### Calculated mean nearest-neighbour distance, net spin moment per atom and density of states near the Fermi level of films that contain iron

The table below lists the mean nearest-neighbour distance, net spin moment per atom and density of states near the Fermi level of 12 films that contain iron. All values were calculated with PBE in GPAW 26.7.0.

```
crystal	crystal structure	film	mean nearest-neighbour distance (Å)	net moment per atom (μB)	DOS within 0.2 eV of the Fermi level (states/eV per atom)
CrFeTe2(010)	Imm2	11.4 Å	2.61	1.66	0.698
Nb5Mn3Fe2(010)	–	11 Å, Fe at the surface	2.56	0.41	1.028
Mn2Fe3(001)	–	7 Å, Mn at the surface	2.46	2.44	1.016
FeCo(010)	Cmmm	16.2 Å	2.44	2.23	0.883
Fe3Co(010)	Cmmm	4.0 Å	2.41	2.50	1.010
Fe2Ni(10-10)	–	10 Å, Fe at the surface	2.40	2.02	1.055
Fe2Si(10-10)	P-3m1	10.2 Å	2.37	1.03	0.694
Fe3Si2Ge(10-10)	–	7 Å, Ge at the surface	2.36	0.57	0.866
SrCdFeO4(001)	–	12 Å, Cd at the surface	2.08	0.47	0.263
FeW2B2(100)	Immm	7.9 Å	2.08	0.13	0.563
SrMgFeO4(001)	–	12 Å, Mg at the surface	2.02	0.45	0.179
Fe2MoB4(001)	Immm	18.9 Å	1.95	0.29	0.505
```

As a rule, crystals with a larger mean nearest-neighbour distance are seen to have a higher density of states near the Fermi level as well, although there are exceptions. The trend does not hold everywhere. Compared with Fe2Ni(10-10), CrFeTe2(010) has a larger mean nearest-neighbour distance (2.61 Å against 2.40 Å), but its density of states near the Fermi level is lower (0.698 states/eV per atom against 1.055 states/eV per atom). The density of states near the Fermi level ranges from 0.179 states/eV per atom for SrMgFeO4(001) to 1.055 states/eV per atom for Fe2Ni(10-10).